# Table of mean nearest-neighbour distance, formation energy and band gap for crystals of space group Cm that contain sulfur

Listed here are 12 crystals of space group Cm that contain sulfur with their mean nearest-neighbour distance, formation energy and band gap, as calculated with r2SCAN in the unnamed code.

| crystal | mean nearest-neighbour distance (Å) | formation energy (eV/atom) | band gap (eV) |
|---|---|---|---|
| Cd5Se2S3 | 2.5665 | -0.80 | 1.257 |
| Cu2HgSiSe3S | 2.3014 | -0.39 | 0.366 |
| Cd3SeS2 | 2.5617 | -0.80 | 1.334 |
| Ga4Te2Se3S | 2.4140 | -0.64 | 2.080 |
| MgZn5S6 | 2.3399 | -1.10 | 2.889 |
| Mg4Te3S | 2.6306 | -1.17 | 2.475 |
| Mg2CdHg3S6 | 2.4974 | -0.80 | 0.963 |
| Cd3TeSeS | 2.6287 | -0.70 | 0.991 |
| Zn2AlAgSO3 | 1.9517 | -1.57 | 0.990 |
| Li2MgSiSe3S | 2.3080 | -1.18 | 2.957 |
| ZnCdHg4S6 | 2.4622 | -0.45 | 0.420 |
| Ge2SnTe2S | 2.6755 | -0.15 | 0.634 |

- The largest band gap in the table belongs to Li2MgSiSe3S (2.957 eV), the smallest to Cu2HgSiSe3S (0.366 eV).
- A higher formation energy mostly goes with a smaller band gap in this table.
- Compare Ga4Te2Se3S and Zn2AlAgSO3. Although the formation energy of Ga4Te2Se3S (-0.64 eV/atom) is higher than that of Zn2AlAgSO3 (-1.57 eV/atom), the band gap of Ga4Te2Se3S (2.080 eV) is larger than that of Zn2AlAgSO3 (0.990 eV).
- I also find the tendency broken by Cd3TeSeS and Mg2CdHg3S6. The formation energy of Cd3TeSeS is higher, -0.70 eV/atom compared with -0.80 eV/atom for Mg2CdHg3S6, but its band gap is larger, at 0.991 eV against 0.963 eV.
- Averaged over the 4 crystals that contain magnesium, the band gap comes to 2.321 eV, against 1.009 eV for the rest.